For 12 crystals of space group P4mm, density, elastic constant C33 and formation energy were calculated with PET-OMat-S using UPET. The results are given below.

| crystal | density (g/cm³) | C33 (GPa) | formation energy (eV/atom) |
|---|---|---|---|
| CoNi2WSi8 | 5.884 | 232.56 | -0.26 |
| NbAlCoNi | 7.561 | 250.86 | -0.40 |
| TiCoCu2 | 7.676 | 196.02 | -0.12 |
| Ti2Nb2Cu5Ag | 7.866 | 211.19 | 0.04 |
| TiTaNb2 | 9.575 | 171.67 | 0.05 |
| TaAlCu2 | 9.808 | 151.34 | -0.13 |
| Cd3CoAgRu3 | 10.153 | 138.65 | 0.34 |
| Co3Pd3Sb2 | 10.381 | 211.05 | -0.12 |
| Ta3V3N4 | 11.207 | 477.93 | -0.94 |
| Ta3Nb4Ru7 | 11.893 | 298.28 | -0.24 |
| Mn3Ir3Sn2 | 13.119 | 191.76 | -0.01 |
| CaZrPt6B | 14.852 | 233.13 | -0.85 |

Crystals with a higher formation energy tend to have a lower elastic constant C33. Ti2Nb2Cu5Ag and TaAlCu2 do not follow this tendency. Ti2Nb2Cu5Ag has the higher formation energy (0.04 eV/atom against -0.13 eV/atom), but its elastic constant C33 is higher (211.19 GPa against 151.34 GPa). The elastic constant C33 ranges from 138.65 GPa for Cd3CoAgRu3 to 477.93 GPa for Ta3V3N4.